Young's modulus and transverse speed of sound of crystals that contain lanthanum

I calculated Young's modulus and transverse speed of sound for 15 crystals that contain lanthanum with PET-OMAD-S, using UPET 0.3.1. The results are collected in the table below.

| crystal | structure | Young's modulus (GPa) | transverse speed of sound (km/s) |
|---|---|---|---|
| La3GeI5 | P-1 | 13.94 | 0.99 |
| LaMg2Ag | Heusler | 19.85 | 1.16 |
| SrLa | P4/mmm | 19.98 | 1.29 |
| K3La2YTe6 | C2/m | 32.41 | 1.63 |
| CsK2La3S6 | C2/m | 48.79 | 2.22 |
| LaLu2ScS6 | Pmn2_1 | 66.91 | 2.16 |
| LiLaGe | P6_3mc | 75.53 | 2.37 |
| LaSiGe | P6_3/mmc | 79.74 | 2.24 |
| LiLa2Ag3 | R-3m | 83.13 | 2.09 |
| LaCdGe | P6_3mc | 92.75 | 2.27 |
| La3YAl8 | P-4m2 | 93.83 | 2.80 |
| La4SeSO4 | C2/m | 102.46 | 2.52 |
| LaLuV2O8 | I-4m2 | 110.08 | 2.81 |
| LaYV2O8 | I-4 | 126.99 | 3.06 |
| LaIrSi3 | I4mm | 141.32 | 2.63 |

On the whole, a higher Young's modulus goes with a higher transverse speed of sound in this table. An exception is LiLa2Ag3: its Young's modulus (83.13 GPa) is higher than that of CsK2La3S6 (48.79 GPa), yet its transverse speed of sound (2.09 km/s) is lower than that of CsK2La3S6 (2.22 km/s). The largest value of transverse speed of sound in this set, 3.06 km/s, is that of LaYV2O8. The smallest, 0.99 km/s, is that of La3GeI5. I separated the 3 crystals that contain oxygen from the rest. Their mean transverse speed of sound is 2.80 km/s, that of the rest 1.99 km/s.